### Poisson's ratio, Young's modulus and Debye temperature of crystals of space group P2_1/c

The 8 crystals of space group P2_1/c in this table are compared by Poisson's ratio, Young's modulus and Debye temperature. The calculations used PET-MAD-S 1.6 and were run in UPET 0.3.1.

\begin{tabular}{lrrr}
\hline
crystal & Poisson's ratio & Young's modulus (GPa) & elastic Debye temperature (K) \\
\hline
BeInN & 0.24 & 107.1 & 384.46 \\
WMoC & 0.33 & 305.4 & 428.70 \\
WMoO4 & 0.27 & 370.5 & 610.88 \\
Al4RuOs & 0.25 & 255.4 & 493.59 \\
Na3YF6 & 0.28 & 51.9 & 345.08 \\
HfWO4 & 0.35 & 223.8 & 423.56 \\
CaBeS4 & 0.33 & 67.9 & 392.30 \\
BeCuN & 0.35 & 129.4 & 490.94 \\
\hline
\end{tabular}

There is a general tendency for the Debye temperature to be higher where the Young's modulus is higher. BeInN and CaBeS4 run against this tendency. Although the Young's modulus of BeInN is higher, 107.1 GPa as against 67.9 GPa, its Debye temperature (384.46 K) is lower than that of CaBeS4 (392.30 K). The Young's modulus is highest for WMoO4 (370.5 GPa) and lowest for Na3YF6 (51.9 GPa).